Using SIESTA with revPBE, we calculated the mean nearest-neighbour distance, maximum zone-centre phonon frequency without LO shift and minimum optical phonon frequency of 20 crystals that contain aluminium. The table summarises these values.

| crystal | structure | mean nearest-neighbour distance (Å) | max. phonon at Γ, no LO shift (cm⁻¹) | min. optical phonon at Γ (cm⁻¹) |
|---|---|---|---|---|
| Al2CdPd | Heusler | 2.82 | 196.8 | 53 |
| ZnAl2Pd | Heusler | 2.71 | 223.0 | 77 |
| Al2AgPd | Heusler | 2.74 | 239.4 | 102 |
| Al2Mo | I4/mmm | 2.71 | 304.0 | 239 |
| GaAlSb2 | P3m1 | 2.72 | 305.6 | 47 |
| BaAl4 | I4/mmm | 2.88 | 326.8 | 76 |
| Al2Cu | CdI2 type | 2.60 | 343.8 | 154 |
| Al2Cu | P-3m1 | 2.61 | 345.4 | 152 |
| AlAs | wurtzite | 2.50 | 348.5 | 74 |
| Al2Ni | P-3m1 | 2.49 | 357.6 | 166 |
| Sc3AlC | Pm-3m | 2.46 | 445.2 | 188 |
| AlBi3N4 | P-43m | 2.15 | 505.9 | -38 |
| ScAlIn2O4 | P-3m1 | 2.12 | 600.8 | 34 |
| InAlN2 | P-4m2 | 2.00 | 607.2 | 195 |
| Al2PN | R3m | 2.05 | 622.2 | 152 |
| ScAlAg2O4 | P-3m1 | 2.07 | 677.4 | 39 |
| GaAl3N4 | P-43m | 1.92 | 683.6 | 238 |
| AlMoN2 | P-3m1 | 2.08 | 693.5 | 217 |
| Al4C3 | R-3m | 1.98 | 845.1 | 166 |
| Li2ScAlO4 | P-3m1 | 1.86 | 915.6 | -163 |

Among these crystals, BaAl4 has the largest mean nearest-neighbour distance, at 2.88 Å, and Li2ScAlO4 the smallest mean nearest-neighbour distance, at 1.86 Å. There is a general tendency for the maximum zone-centre phonon frequency without LO shift to be lower in crystals whose mean nearest-neighbour distance is larger. Compare BaAl4 with ZnAl2Pd. Although the mean nearest-neighbour distance of BaAl4 (2.88 Å) is larger than that of ZnAl2Pd (2.71 Å), the maximum zone-centre phonon frequency without LO shift of BaAl4 (326.8 cm⁻¹) is higher than that of ZnAl2Pd (223.0 cm⁻¹). When reading the phonon table, keep in mind that a negative frequency is the usual way of writing an imaginary one. An imaginary frequency indicates that the structure, in this form, is not stable. We should keep in mind that these results do not show whether each crystal can be made. Some are known only from calculations.